The minimum direct gaps of crystals that contain lanthanum

Below, the minimum direct gaps of 15 crystals that contain lanthanum are shown. These values were obtained from LDA calculations in VASP 6.6.1. For the structures, an earlier relaxation with PBEsol was used. The column of mean atomic mass comes from the formula, not from the calculations.

| crystal | structure | minimum direct gap (eV) | mean atomic mass (u) |
|---|---|---|---|
| LaTeF | P4/nmm | 0.439 | 95.17 |
| La2O3 | P-3m1 | 3.812 | 65.16 |
| LaTaO4 | Pmn2_1 | 4.065 | 63.98 |
| LaLuIn2O6 | R32 | 2.717 | 63.95 |
| La2HfZnO6 | Fm-3m | 2.251 | 61.77 |
| La2TaNbO8 | C2 | 3.858 | 56.64 |
| La2ZrZnO6 | Fm-3m | 2.147 | 53.04 |
| La2Zr2O7 | Fd-3m | 3.850 | 52.02 |
| LaNb2InO7 | I-4m2 | 0.984 | 50.14 |
| LaNbO4 | P-4m2 | 2.010 | 49.30 |
| La2TiZnO6 | Fm-3m | 2.590 | 48.71 |
| La2AlGaO6 | I4/m | 3.616 | 47.05 |
| KLaZr2O6 | Amm2 | 3.425 | 45.64 |
| LiLaNb2O7 | I-4m2 | 1.775 | 40.33 |
| LaNbSi2O8 | I-4m2 | 2.427 | 34.66 |

At the top of the range in minimum direct gap stands LaTaO4, with 4.065 eV. At the bottom stands LaTeF, with 0.439 eV. For these crystals, the minimum direct gap cannot be told from the mean atomic mass. No clear relation is found. For La2ZrZnO6, the mean atomic mass is 53.04 u, and for La2Zr2O7, 52.02 u. These are nearly the same. The minimum direct gap values, 2.147 eV and 3.850 eV, are not. The calculations leave open whether all of these crystals can be made. Some are known only on paper.